**Computed band gap and maximum zone-centre phonon frequency without LO shift of crystals that contain oxygen**

The table lists 8 crystals that contain oxygen together with their band gap and maximum zone-centre phonon frequency without LO shift, calculated with LDA in CP2K 2026.2.

```
crystal  structure  band gap (eV)  max. phonon at Γ, no LO shift (cm⁻¹)
ZrO      rock salt            0.0                                419.89
Si2N2O      Cmc2_1            5.9                               1059.90
GaInO3    P6_3/mmc            1.5                                672.82
Sb2Se2O     P4/nmm            0.0                                416.33
ZnSnO2      P4/nmm            1.2                                555.07
CaZnO2       P-4m2            1.1                                510.75
SnPbO3        P4mm            1.1                                644.76
GaBO3         R-3c            4.3                               1255.16
```

The maximum zone-centre phonon frequency without LO shift and the band gap tend to rise together across the table. Of SnPbO3 and ZnSnO2, it is SnPbO3 that has the higher maximum zone-centre phonon frequency without LO shift (644.76 cm⁻¹, against 555.07 cm⁻¹ for ZnSnO2). Its band gap, however, is smaller: 1.1 eV against 1.2 eV.